Here we have calculated the minimum direct gaps for 10 crystals of three elements, using SCAN as the method and VASP as the program, and collected the results in a table. The geometry of each crystal was taken from a previous relaxation, which used PBEsol as its method. The mean atomic mass in the table is not a result of the calculations. It follows directly from the chemical formula.

```
crystal           structure  mean atomic mass (u)  minimum direct gap (eV)
Sc3InN4              P4/mmm                  38.2                     0.70
TiSi3O8                Cmmm                  21.7                     2.25
Ge3Sn3N8               Imm2                  49.0                     0.79
AlGa5N6                P31m                  38.3                     2.64
YBO3       cubic perovskite                  29.5                     4.09
AgAsO3                  R3m                  46.2                     0.47
Al5In2Sb7             I-4m2                  86.9                     1.08
Si3GeO8                Pmmm                  23.7                     4.65
AlGa3Sb4                 Cm                  90.4                     0.19
NaLiC2                 Imm2                  13.5                     3.79
```

If we sort the table by minimum direct gap, Si3GeO8 comes out on top with 4.65 eV, and AlGa3Sb4 sits at the bottom with 0.19 eV. As a rule of thumb for this table, a higher mean atomic mass mostly comes with a smaller minimum direct gap, even if not every pair of crystals follows it. Not every pair follows the trend, however. YBO3 has a higher mean atomic mass than TiSi3O8, with 29.5 u compared with 21.7 u, but its minimum direct gap of 4.09 eV is larger than the 2.25 eV of TiSi3O8. Looking only at the mean atomic mass, we could hardly tell Sc3InN4 (38.2 u) from AlGa5N6 (38.3 u). Their minimum direct gap, on the other hand, is clearly different, with 0.70 eV and 2.64 eV.